Calculated lattice parameter a, minimum optical phonon frequency, maximum zone-centre phonon frequency without LO shift and band gap of 10 crystals of space group I-4m2 that contain arsenic. Method PBE, program unnamed.

| crystal | a (Å) | min. optical phonon at Γ (cm⁻¹) | max. phonon at Γ, no LO shift (cm⁻¹) | band gap (eV) |
|---|---|---|---|---|
| Al3As2P | 3.9998 | 93 | 416.5 | 1.5 |
| Ga3As2P | 4.0082 | 73 | 336.0 | 0.6 |
| Al3SbAs2 | 4.1718 | 71 | 357.9 | 1.1 |
| AlGa4As5 | 4.0633 | 58 | 366.7 | 0.5 |
| In3As2P | 4.3243 | 50 | 286.0 | 0.0 |
| GaIn4As5 | 4.3141 | 42 | 232.7 | 0.0 |
| Ga3BiAs2 | 4.2302 | 41 | 228.9 | 0.0 |
| RbCa2AsSe | 5.0010 | 36 | 235.9 | 0.3 |
| GaIn4Sb3As2 | 4.5077 | 33 | 211.9 | 0.0 |
| RbMg2AsSe | 4.7280 | 33 | 308.6 | 0.5 |

Al3As2P 1.5 eV, Ga3As2P 0.6 eV, In3As2P 0.0 eV: only one element changes, down a group, and band gap decreases each time. Where band gap is larger, maximum zone-centre phonon frequency without LO shift is mostly higher as well.

An exception is Ga3As2P: its band gap is larger than that of AlGa4As5 (0.6 eV against 0.5 eV), yet its maximum zone-centre phonon frequency without LO shift is lower (336.0 cm⁻¹ against 366.7 cm⁻¹). Mean band gap: 1.0 eV for the 3 crystals that contain aluminium, 0.2 eV for the rest.